## Computed mean nearest-neighbour distance and Fermi velocity of crystals of space group R-3m

The table lists mean nearest-neighbour distance and Fermi velocity for 18 crystals of space group R-3m. I calculated every value with PBE+D3, running CP2K.

<table>
<tr><th>crystal</th><th>mean nearest-neighbour distance (Å)</th><th>mean Fermi velocity (×10⁵ m/s)</th></tr>
<tr><td>Ca2P</td><td>2.8369</td><td>2.9</td></tr>
<tr><td>Ca2N</td><td>2.4300</td><td>4.6</td></tr>
<tr><td>Lu2BiAs</td><td>2.9160</td><td>6.9</td></tr>
<tr><td>ZnAl</td><td>2.7385</td><td>14.7</td></tr>
<tr><td>Zn</td><td>2.6155</td><td>14.5</td></tr>
<tr><td>LiZn</td><td>2.6756</td><td>10.0</td></tr>
<tr><td>Ag2TeSe</td><td>2.7787</td><td>7.7</td></tr>
<tr><td>Mg</td><td>3.1691</td><td>11.7</td></tr>
<tr><td>Ag2PSe</td><td>2.6298</td><td>7.0</td></tr>
<tr><td>AlCd</td><td>2.9660</td><td>13.7</td></tr>
<tr><td>Lu2BiSb</td><td>3.0517</td><td>7.4</td></tr>
<tr><td>LiCu</td><td>2.5421</td><td>8.9</td></tr>
<tr><td>LiIn</td><td>3.0067</td><td>9.2</td></tr>
<tr><td>Ag2SeS</td><td>2.6502</td><td>6.9</td></tr>
<tr><td>As</td><td>2.7207</td><td>15.9</td></tr>
<tr><td>Lu2BiP</td><td>2.8432</td><td>5.8</td></tr>
<tr><td>GaAuTe2</td><td>2.8969</td><td>8.5</td></tr>
<tr><td>Ca2O</td><td>2.4673</td><td>2.5</td></tr>
</table>

No clear link shows up between the mean nearest-neighbour distance and the Fermi velocity in this set. In the series Lu2BiP 2.8432 Å, Lu2BiAs 2.9160 Å, Lu2BiSb 3.0517 Å, only one element changes, moving down its group, and the mean nearest-neighbour distance goes up every time. For Zn and Ag2PSe, a similar mean nearest-neighbour distance (2.6155 Å, 2.6298 Å) goes with a clearly different Fermi velocity (14.5 ×10⁵ m/s, 7.0 ×10⁵ m/s). The largest mean nearest-neighbour distance belongs to Mg (3.1691 Å), while Ca2N has the smallest (2.4300 Å).